A table of distance to the site's neighbours and substitution energy for point defects in crystals that contain molybdenum

Here we look at 13 point defects in crystals that contain molybdenum. For each of them the table gives the distance to the site's neighbours and substitution energy, calculated with r2SCAN+D3(BJ) in VASP 6.6.1.

\begin{tabular}{lrrrr}
\hline
crystal & crystal structure & defect & mean distance to neighbours (Å) & substitution energy (eV) \\
\hline
TaMo3S8 & P-6m2 & Cl-doped, cell of 36 atoms & 2.51 & -0.6 \\
W3MoSe8 & P-6m2 & S-doped, cell of 36 atoms & 2.41 & -0.5 \\
NbW2MoSe8 & Pmm2 & S-doped, cell of 24 atoms & 2.42 & -0.5 \\
MoSeS & P-6m2 & Cl-doped, cell of 24 atoms & 2.49 & 0.6 \\
WMo3Se5S3 & P3m1 & Cl-doped, cell of 36 atoms & 2.53 & 1.2 \\
MoSnS4 & P-6m2 & Bi-doped, cell of 24 atoms & 2.65 & 1.6 \\
TaMoSeS3 & P3m1 & P-doped, cell of 24 atoms & 2.44 & 2.2 \\
NbMoSe3S & P3m1 & As-doped, cell of 36 atoms & 2.55 & 2.2 \\
NbWMo2Se8 & P-6m2 & Bi-doped, cell of 36 atoms & 2.86 & 2.6 \\
Mo4Se7S & P3m1 & Al-doped, cell of 36 atoms & 2.55 & 2.8 \\
NbMoSe4 & P-6m2 & In-doped, cell of 24 atoms & 2.70 & 3.8 \\
NbMo3S8 & Pmm2 & Bi-doped, cell of 24 atoms & 2.63 & 5.8 \\
WMo3Se2S6 & Cm & Bi-doped, cell of 24 atoms & 2.65 & 6.4 \\
\hline
\end{tabular}

Of all the crystals listed, Bi-doped NbWMo2Se8 has the largest distance to the site's neighbours, at 2.86 Å. The smallest distance to the site's neighbours belongs to S-doped W3MoSe8, at 2.41 Å. If we compare the distance to the site's neighbours with the substitution energy, we see a general tendency for a larger distance to the site's neighbours to come with a higher substitution energy. Bi-doped MoSnS4 and Al-doped Mo4Se7S are one example that goes against this tendency. Bi-doped MoSnS4 has the larger distance to the site's neighbours (2.65 Å against 2.55 Å), but its substitution energy is lower: 1.6 eV against 2.8 eV. The defects are neutral, and their energies refer to atoms exchanged with the pure elements.